For 7 crystals of space group Pmmm that contain molybdenum, the mean nearest-neighbour distance and lattice parameter b were calculated with r2SCAN+SOC, using the unnamed plane-wave code, and are collected in the table. Unlike the other columns, the mean atomic mass follows from the formula alone.

```
crystal,mean nearest-neighbour distance (Å),b (Å),mean atomic mass (u)
Ti3MoN4,2.11,4.264,36.95
Ta3MoC4,2.21,4.449,85.86
AlIrWMo,2.64,4.236,124.75
AgPtW3Mo3,2.79,3.999,142.79
IrRuWMo,2.74,3.901,143.27
RhIrWMo,2.75,3.885,143.73
PtIrWMo,2.73,3.868,166.77
```

At the top of the range in lattice parameter b stands Ta3MoC4 with 4.449 Å. At the bottom stands PtIrWMo with 3.868 Å. In general, the mean atomic mass is lower where the lattice parameter b is larger.

An exception is seen for Ta3MoC4 and Ti3MoN4: Ta3MoC4 has the larger lattice parameter b of the two (4.449 Å against 4.264 Å), yet its mean atomic mass is higher (85.86 u against 36.95 u). Among the listed crystals, 4 contain iridium. Their mean lattice parameter b is 3.972 Å, compared with 4.237 Å for the rest.